## Tabulated Grüneisen parameter, heat capacity at 300 K, bulk modulus and lattice parameter a for crystals of the WC type

Each of the 6 crystals of the WC type in the table has been treated with r2SCAN in VASP 6.6.1, and the Grüneisen parameter, heat capacity at 300 K, bulk modulus and lattice parameter a given there are the results of these calculations.

```json
[
  {"crystal": "ZrSe", "Grüneisen parameter at 300 K": 1.5, "isobaric heat capacity at 300 K (J/(K·mol of atoms))": 24, "bulk modulus (GPa)": 125.99, "a (Å)": 3.58},
  {"crystal": "MoC", "Grüneisen parameter at 300 K": 1.5, "isobaric heat capacity at 300 K (J/(K·mol of atoms))": 18, "bulk modulus (GPa)": 362.42, "a (Å)": 2.91},
  {"crystal": "MoP", "Grüneisen parameter at 300 K": 1.5, "isobaric heat capacity at 300 K (J/(K·mol of atoms))": 21, "bulk modulus (GPa)": 229.85, "a (Å)": 3.24},
  {"crystal": "TiSe", "Grüneisen parameter at 300 K": 1.6, "isobaric heat capacity at 300 K (J/(K·mol of atoms))": 23, "bulk modulus (GPa)": 123.19, "a (Å)": 3.42},
  {"crystal": "HfSe", "Grüneisen parameter at 300 K": 1.6, "isobaric heat capacity at 300 K (J/(K·mol of atoms))": 24, "bulk modulus (GPa)": 139.06, "a (Å)": 3.51},
  {"crystal": "VSe", "Grüneisen parameter at 300 K": 1.7, "isobaric heat capacity at 300 K (J/(K·mol of atoms))": 24, "bulk modulus (GPa)": 144.17, "a (Å)": 3.31}
]
```

Broadly speaking, bulk modulus and lattice parameter a move in opposite directions: the crystals whose bulk modulus is higher mostly show a smaller lattice parameter a. Counter to this trend, the bulk modulus of ZrSe (125.99 GPa) is higher than that of TiSe (123.19 GPa), and yet the lattice parameter a of ZrSe (3.58 Å) is larger than that of TiSe (3.42 Å). The bulk modulus ranges from 123.19 GPa for TiSe to 362.42 GPa for MoC. Along TiSe 123.19 GPa, ZrSe 125.99 GPa, HfSe 139.06 GPa, where only one element changes as one goes down its group, the bulk modulus grows from each member to the next.